Crystals of the Cu3Au type: net spin moment per atom and Fermi velocity

This file covers 14 crystals of the Cu3Au type. Their net spin moment per atom and Fermi velocity are results of calculations with r2SCAN in VASP 6.6.1, not measured values. Before the present calculations, each structure was relaxed with PBE.

```
crystal  net moment per atom (μB)  mean Fermi velocity (×10⁵ m/s)
Mn3Ni                         2.2                            2.37
Ni3Pt                         0.7                            2.88
VPt3                          0.3                            3.12
Fe3Pd                         2.3                            3.13
NiPt3                         0.0                            3.23
Co3Pd                         1.5                            3.63
Co3Ag                         1.5                            3.69
FeNi3                         1.3                            3.81
FePd3                         1.1                            3.83
Co3Ru                         1.7                            3.94
Co3Rh                         1.7                            4.11
FeIr3                         0.9                            4.20
FePt3                         1.2                            4.23
Li3Fe                         0.8                            4.47
```

The values of the net spin moment per atom and of the Fermi velocity appear unrelated across these crystals. The net spin moment per atom ranges from 0.0 μB for NiPt3 to 2.3 μB for Fe3Pd. Separating the 4 crystals that contain platinum from the others gives mean values of the net spin moment per atom of 0.5 μB and 1.5 μB, respectively.